Calculations with PBEsol in the unnamed plane-wave code supply the density of states near the Fermi level, mean nearest-neighbour distance, net spin moment per atom and work function of the 9 films that contain titanium gathered in the following table.

```
crystal	crystal structure	film	DOS within 0.2 eV of the Fermi level (states/eV per atom)	mean nearest-neighbour distance (Å)	net moment per atom (μB)	work function (eV)
ZrTi3CrN5(110)	I4mm	8.6 Å	0.4	2.0177	0.3	2.91
Ti3Cr2N5(100)	C2/m	4.3 Å	0.7	1.8782	0.1	3.82
Ti3Sn(110)	Fm-3m	4.6 Å	1.4	2.6545	0.1	4.11
Ti3Al3Cu3Ir(11-20)	–	8 Å, Ti at the surface	0.9	2.4609	0.0	3.97
TiAlO3(11-20)	R3c	5.0 Å	0.3	1.8437	0.2	3.66
Ti8V4C3O3(110)	–	7 Å, V at the surface	0.8	2.0367	0.4	3.49
TiAu(110)	Pmma	6.1 Å	1.1	2.6832	0.3	4.15
Ti3Mn3Sn2(0001)	–	8 Å, Ti at the surface	0.9	2.5266	0.5	4.37
TiCrSb2(10-10)	–	14 Å, Sb at the surface	0.6	2.7041	0.6	4.78
```

Between ZrTi3CrN5(110) and TiCrSb2(10-10) lies the full spread in work function, from 2.91 eV to 4.78 eV. As a rule, the mean nearest-neighbour distance tends to be larger where the work function is larger. Against this tendency, Ti3Cr2N5(100) has a larger work function than Ti8V4C3O3(110) (3.82 eV against 3.49 eV) but a smaller mean nearest-neighbour distance (1.8782 Å against 2.0367 Å). Another counterexample involves TiAlO3(11-20) and ZrTi3CrN5(110). The work function of TiAlO3(11-20) is larger, at 3.66 eV against 2.91 eV for ZrTi3CrN5(110), whereas its mean nearest-neighbour distance, 1.8437 Å, is smaller than that of ZrTi3CrN5(110), 2.0177 Å.